The bulk modulus and mean nearest-neighbour distance of crystals that contain iridium

For 10 crystals that contain iridium, the table gives the bulk modulus and mean nearest-neighbour distance. The values come from calculations with SevenNet-l3i5, carried out in SevenNet. The mean atomic mass is not a result of the calculations. It follows directly from the formula.

| crystal | structure | bulk modulus (GPa) | mean nearest-neighbour distance (Å) | mean atomic mass (u) |
|---|---|---|---|---|
| TaIrO4 | Cmmm | 274.19 | 2.013 | 73 |
| Ir3RuO8 | Cmmm | 255.69 | 1.977 | 67 |
| Ir8Si7Ge | R3 | 241.29 | 2.505 | 113 |
| CuAg2Ir9 | Pm | 232.35 | 2.671 | 167 |
| NiPd3Ir2Si3 | Pm | 204.41 | 2.390 | 94 |
| TiCoIr | Imma | 202.71 | 2.538 | 100 |
| Ni6Ir2Si3Ge | Pm | 180.17 | 2.324 | 74 |
| Co2Ir2Si3Ge | Pm | 165.46 | 2.356 | 82 |
| NiPd2IrSi4 | Pm | 165.45 | 2.391 | 72 |
| BaSrIrO4 | I4mm | 112.74 | 2.199 | 69 |

Of all crystals in the table, TaIrO4 has the highest bulk modulus, at 274.19 GPa. The lowest bulk modulus belongs to BaSrIrO4, at 112.74 GPa. No clear trend links the bulk modulus to the mean atomic mass here.